### Computed mean nearest-neighbour distance and formation energy of crystals of three elements

The table lists the mean nearest-neighbour distance and formation energy of 14 crystals of three elements, which we calculate with r2SCAN in the unnamed code. We compute the mean atomic mass from the formula rather than from the simulations.

| crystal | mean nearest-neighbour distance (Å) | mean atomic mass (u) | formation energy (eV/atom) |
|---|---|---|---|
| GaBP2 (P3m1) | 2.08 | 35.6 | -0.22 |
| SrCaTe2 (P4/mmm) | 3.28 | 95.7 | -1.96 |
| SrGeF6 (Fm-3m) | 1.87 | 34.3 | -3.30 |
| Mg6Si2B (P-62m) | 2.63 | 23.6 | 0.03 |
| PdRh7Mo (Imm2) | 2.64 | 102.5 | -0.12 |
| TaNbSe5 (P2/m) | 2.46 | 95.5 | -0.50 |
| PtSnTe4 (Imma) | 2.75 | 137.4 | -0.27 |
| AgPd2Sn (Heusler) | 2.79 | 109.9 | -0.38 |
| InAlN2 (P4/mmm) | 2.21 | 42.5 | -0.39 |
| HfMo2N3 (Cm) | 2.18 | 68.7 | -0.87 |
| TiNbMo2 (C2/m) | 2.71 | 83.2 | -0.07 |
| Nb3Al3C5 (P6_3/mmc) | 2.09 | 38.2 | -0.43 |
| BaMgAl3 (I-4m2) | 2.91 | 48.5 | -0.23 |
| CaHgH3 (R3c) | 1.97 | 48.7 | -0.10 |

We find no clear connection between the formation energy and the mean nearest-neighbour distance here. Mg6Si2B has the highest formation energy in the table (0.03 eV/atom), and SrGeF6 has the lowest formation energy (-3.30 eV/atom).